## The bulk modulus, shear modulus and elastic constant C11 of crystals of space group P-6m2

For 11 crystals of space group P-6m2, the following table gives the bulk modulus, shear modulus and elastic constant C11 as calculated with PBE in the unnamed plane-wave code.

| crystal | bulk modulus (GPa) | shear modulus (GPa) | C11 (GPa) |
|---|---|---|---|
| Nb3CN2 | 296.2 | 182 | 527.26 |
| Ti4SiGe | 137.2 | 78 | 252.31 |
| Y2ScAlO6 | 159.6 | 74 | 241.92 |
| LuGaIn2O6 | 148.3 | 53 | 224.53 |
| GaInCu2O4 | 130.4 | 42 | 170.01 |
| GaInAg2O4 | 118.6 | 34 | 167.05 |
| CaZnO2 | 100.8 | 34 | 130.21 |
| LiY6Al | 39.8 | 21 | 67.70 |
| ZnIn2SiO6 | 109.4 | 18 | 183.48 |
| LiY6Sc | 37.6 | 16 | 64.26 |
| CaLiY6 | 31.2 | 13 | 53.28 |

The table shows a general tendency for the bulk modulus to increase along with the shear modulus, although not in every case. Ti4SiGe and Y2ScAlO6 go against this tendency: Ti4SiGe has the higher shear modulus (78 GPa against 74 GPa), yet its bulk modulus is lower (137.2 GPa against 159.6 GPa).